Computed elastic constant C13, elastic constant C11 and Young's modulus of crystals that contain molybdenum

For 12 crystals that contain molybdenum we calculated the elastic constant C13, elastic constant C11 and Young's modulus with PBEsol in Quantum ESPRESSO, and the table collects the results.

| crystal | C13 (GPa) | C11 (GPa) | Young's modulus (GPa) |
|---|---|---|---|
| WMoC2 (P-3m1) | 225.26 | 598.1 | 604.8 |
| Ta2MoN3 (P-6m2) | 215.54 | 641.4 | 517.9 |
| VMo3N4 (P-6m2) | 214.30 | 669.7 | 540.4 |
| Al2Ru3Mo3 (R32) | 193.82 | 358.8 | 251.2 |
| WMo3 (P4/mmm) | 184.27 | 510.2 | 348.0 |
| Al2W3Mo3 (R32) | 176.47 | 435.6 | 356.7 |
| TiMoN2 (P4/mmm) | 161.19 | 493.5 | 361.4 |
| Nb2Mo (I4/mmm) | 144.34 | 359.5 | 175.9 |
| MoSi2 (P6_222) | 130.85 | 437.6 | 387.2 |
| Al3Mo2 (I4/mmm) | 114.57 | 182.0 | 170.1 |
| BeMoO4 (I-4) | 70.17 | 123.5 | 73.3 |
| CsLaMoO5 (P4/nmm) | 19.50 | 102.4 | 28.5 |

The Young's modulus is highest for WMoC2 (604.8 GPa) and lowest for CsLaMoO5 (28.5 GPa). In general, a higher elastic constant C11 comes with a higher Young's modulus in this table, with some exceptions.

Not every pair fits. For WMo3 the elastic constant C11 is 510.2 GPa and for MoSi2 it is 437.6 GPa, so WMo3 is ahead there. Its Young's modulus, however, is lower: 348.0 GPa for WMo3, 387.2 GPa for MoSi2. Averaged over the 3 crystals that contain nitrogen, the Young's modulus is 473.2 GPa. Over the remaining crystals it is 266.2 GPa.